This report covers 12 crystals of three elements. Their density of states near the Fermi level and mean nearest-neighbour distance were obtained from PBEsol calculations carried out in GPAW 26.7.0 and are given in the following table.

```
crystal           DOS within 0.2 eV of the Fermi level (states/eV per atom)  mean nearest-neighbour distance (Å)
CaIr2O6 (P-31m)                                                         0.7                               1.9977
VWN2 (Amm2)                                                             0.5                               2.0974
TaCrP8 (C2)                                                             0.3                               2.2362
ZrHfN2 (Pmmn)                                                           0.3                               2.2554
PtIrGe2 (Pmc2_1)                                                        0.2                               2.4683
MnRhGe (P-62m)                                                          0.5                               2.5057
Cu2RuMo (P4/mmm)                                                        0.7                               2.5559
In2NiAu (P3m1)                                                          0.5                               2.6390
ZrCrMo2 (P2/m)                                                          0.8                               2.6551
Cu2PdSn (F-43m)                                                         0.3                               2.6665
GeSnSb2 (R3m)                                                           0.4                               2.7610
Cd2AsI (P-6m2)                                                          0.2                               2.8796
```

At the upper end of the range, Cd2AsI reaches a mean nearest-neighbour distance of 2.8796 Å. At the lower end stands CaIr2O6, with 1.9977 Å. A comparison of density of states near the Fermi level and mean nearest-neighbour distance across the table reveals no clear trend.